This table collects 11 films that contain tellurium. Their surface energy, mean nearest-neighbour distance and minimum direct gap were calculated with the unnamed plane-wave code at the PBEsol level.

```
crystal           crystal structure    film  surface energy (J/m²)  mean nearest-neighbour distance (Å)  minimum direct gap (eV)
GeTe2O6(010)                 P2_1/c  10.3 Å                    0.8                                 1.89                      2.6
Pt2TeSe2S(010)                   Cm   3.8 Å                    0.6                                 2.32                      0.6
Zn5Te4Se(11-20)                 R3m   4.2 Å                    0.3                                 2.50                      2.4
GeSn4Te2S3(010)                 R3m   6.2 Å                    0.4                                 2.62                      0.5
MgZn2Te3(100)                  Imm2  10.9 Å                    0.3                                 2.62                      2.0
MgZnHgTe3(100)                 Imm2   8.9 Å                    0.3                                 2.68                      1.3
Pb5Te3Se2(11-20)               R-3m   4.5 Å                    0.3                                 2.92                      1.2
KAgTe(100)                   P4/nmm  11.8 Å                    0.3                                 2.96                      0.8
CdPb4Te5(110)                  I4/m  14.2 Å                    0.3                                 2.99                      0.8
PbTe(001)                 rock salt  19.3 Å                    0.2                                 3.09                      0.9
SrCaTe2(110)                 P4/mmm  19.4 Å                    0.3                                 3.19                      1.6
```

Of all entries, GeSn4Te2S3(010) has the smallest minimum direct gap and GeTe2O6(010) the largest, at 0.5 eV and 2.6 eV respectively. The mean nearest-neighbour distance does not follow the minimum direct gap in any obvious pattern within this set. Of the crystals in the table, 3 contain zinc. Their mean minimum direct gap is 1.9 eV, while the rest average 1.1 eV.